Listed below are the band gap, elastic constant C11 and volume per atom of 8 crystals that contain lithium. The values were calculated with SIESTA at the WC level. Unlike the other quantities, the mean atomic mass is fixed by the chemical formula and requires no calculation. It is known that WC tends to give band gaps below the measured values.

```
crystal  structure  band gap (eV)  C11 (GPa)  volume per atom (Å³)  mean atomic mass (u)
LiNbO3         R3c           3.30      201.6                  10.6                  29.6
LiPd       WC type           0.00      186.7                  13.5                  56.7
BaLi2O2   I4_1/amd           2.65      108.5                  15.8                  36.6
Li2HfF6      P-31m           7.57      104.5                  11.0                  34.0
Li3P      P6_3/mmc           0.71      102.4                  14.8                  12.9
Li3As     P6_3/mmc           0.66       98.2                  16.2                  23.9
Li2NbF6      P-31m           0.00       92.0                  10.9                  24.5
LiH      rock salt           2.86       91.7                   8.0                   4.0
```

A higher mean atomic mass is generally accompanied by a higher elastic constant C11, although the trend is not strict. This tendency is not followed by BaLi2O2 and LiNbO3. Although the mean atomic mass of BaLi2O2 is higher (36.6 u against 29.6 u), its elastic constant C11 of 108.5 GPa is lower than the 201.6 GPa of LiNbO3. Li2NbF6 and Li3P do not follow the tendency either. With 24.5 u against 12.9 u, the mean atomic mass of Li2NbF6 is higher, but its elastic constant C11 is lower (92.0 GPa against 102.4 GPa).